Here are 15 crystals of space group P2, each with its formation energy and maximum zone-centre phonon frequency without LO shift as calculated by MACE-MPA-0. The calculations were run in MACE.

```
crystal     formation energy (eV/atom)  max. phonon at Γ, no LO shift (cm⁻¹)
TiVWGe6                          -0.19                                   292
Ti2Al5Ni                         -0.25                                   306
ZrVSi4                           -0.43                                   397
ZrMoSi4                          -0.44                                   377
Zr2TiVSi8                        -0.47                                   364
ZrTaSi4                          -0.48                                   366
HfSiGePbO8                       -2.17                                   712
ZrSiGeO6                         -2.62                                   979
TiSiGeO6                         -2.63                                  1011
ZrHfSn2O8                        -2.68                                   713
HfSiGeO6                         -2.72                                   997
LuYTaNbO8                        -3.36                                   773
Lu2TaNbO8                        -3.38                                   777
LuYTa2O8                         -3.45                                   783
Zr3HfO8                          -3.55                                   715
```

The highest formation energy belongs to TiVWGe6 (-0.19 eV/atom), while Zr3HfO8 has the lowest (-3.55 eV/atom). On the whole, the formation energy and the maximum zone-centre phonon frequency without LO shift move in opposite directions: where the formation energy is higher, the maximum zone-centre phonon frequency without LO shift is usually lower.

The tendency does not hold everywhere. Compared with Zr3HfO8, TiSiGeO6 has a higher formation energy (-2.63 eV/atom against -3.55 eV/atom) but a higher maximum zone-centre phonon frequency without LO shift (1011 cm⁻¹ against 715 cm⁻¹). Although TiSiGeO6 and ZrHfSn2O8 share almost the same formation energy, -2.63 eV/atom and -2.68 eV/atom, the maximum zone-centre phonon frequency without LO shift of TiSiGeO6 is 1011 cm⁻¹ and that of ZrHfSn2O8 is 713 cm⁻¹. If we separate the 9 crystals that contain oxygen from the rest, the mean formation energy comes to -2.95 eV/atom for that group and -0.38 eV/atom for the others. Going down a group of the periodic table for one element, as in TiSiGeO6 -2.63 eV/atom, ZrSiGeO6 -2.62 eV/atom, HfSiGeO6 -2.72 eV/atom, the formation energy changes without a uniform trend.